Computed outward shift of the neighbours, defect formation energy, maximum atomic spin moment and density of states near the Fermi level in chromium vacancies

We calculated the outward shift of the neighbours, defect formation energy, maximum atomic spin moment and density of states near the Fermi level of 9 chromium vacancies with PBEsol in the unnamed plane-wave code and give the results in the table.

| crystal | crystal structure | defect | mean outward shift of neighbours (Å) | defect formation energy (eV) | max. spin moment of an atom (μB) | DOS within 0.4 eV of the Fermi level (states/eV per atom) |
|---|---|---|---|---|---|---|
| CrMo3N4 | P-3m1 | Cr vacancy, cell of 31 atoms | 0.04 | 0.3 | 0.79 | 0.432 |
| Cr2FeS4 | spinel | Cr vacancy, cell of 27 atoms | 0.11 | 2.4 | 2.79 | 0.538 |
| Cr5P4I4 | P3m1 | Cr vacancy (site 1 of 3), cell of 25 atoms | 0.63 | 0.5 | 2.50 | 0.392 |
| CrAl | P4/nmm | Cr vacancy, cell of 31 atoms | −0.06 | 2.1 | 0.30 | 0.593 |
| Cr5Te8 | C2/m | Cr vacancy (site 2 of 3), cell of 25 atoms | −0.01 | 0.5 | 2.83 | 0.482 |
| Nb3CrS6 | P6_322 | Cr vacancy, cell of 39 atoms | 0.03 | 1.4 | 2.44 | 0.332 |
| Cr2GaC | P6_3/mmc | Cr vacancy, cell of 31 atoms | −0.08 | 1.7 | 0.52 | 0.774 |
| VCrO3 | R3c | Cr vacancy, cell of 39 atoms | 0.08 | 1.4 | 2.11 | 0.404 |
| CrAg2O2 | P-3m1 | Cr vacancy, cell of 34 atoms | 0.23 | 3.4 | 1.87 | 0.358 |

Of the crystals in the table, the Cr vacancy in CrAg2O2 has the highest defect formation energy, 3.4 eV, and the Cr vacancy in CrMo3N4 the lowest, 0.3 eV. Sorted by defect formation energy, the crystals show no clear pattern in their maximum atomic spin moments.